**Gap between filled and empty levels and maximum atomic spin moment of selected aluminium vacancies in crystals that contain nitrogen**

Using Quantum ESPRESSO at the PBEsol level, the gap between filled and empty levels and maximum atomic spin moment were obtained for 7 aluminium vacancies in crystals that contain nitrogen. They are listed below.

| crystal | crystal structure | defect | gap between filled and empty levels (eV) | max. spin moment of an atom (μB) |
|---|---|---|---|---|
| AlGa2N3 | I-4m2 | Al vacancy, cell of 29 atoms | 0.44 | 0.43 |
| Al2Ga3InN6 | Cm | Al vacancy (site 1 of 2), cell of 35 atoms | 0.00 | 0.44 |
| Al3GaIn2N6 | Cm | Al vacancy (site 2 of 3), cell of 35 atoms | 0.07 | 0.44 |
| AlGa5N6 | P3m1 | Al vacancy, cell of 47 atoms | 0.02 | 0.47 |
| Al2GaInN4 | Pm | Al vacancy (site 1 of 2), cell of 31 atoms | 0.00 | 0.47 |
| ScAl6GaN8 | C2/m | Al vacancy (site 2 of 3), cell of 47 atoms | 0.00 | 0.16 |
| ScAl2Ga3N6 | Cm | Al vacancy (site 1 of 2), cell of 35 atoms | 0.25 | 0.51 |

No consistent trend connects the gap between filled and empty levels with the maximum atomic spin moment in the table.